For 6 crystals of space group R32 that contain selenium the lattice parameter c and volume per atom were computed with MACE-MPA-0+D3(BJ), using MACE 0.3.16, and the results are listed below.

```
crystal        c (Å)  volume per atom (Å³)
YAlSe3       18.2251                 24.02
Mg3Zn3Se4O2  15.3201                 19.13
Mg3Zn3SeO5   13.4751                 13.10
AlInSe3      17.7027                 22.75
Mg3Zn3Se5O   16.6749                 21.10
AlGaSe3      17.3618                 20.73
```

On the whole, the lattice parameter c rises along with the volume per atom: where the volume per atom is larger, the lattice parameter c is usually larger too. The trend does not hold everywhere. Mg3Zn3Se5O has a larger volume per atom than AlGaSe3 (21.10 Å³ vs. 20.73 Å³), and still its lattice parameter c (16.6749 Å) is smaller than that of AlGaSe3 (17.3618 Å).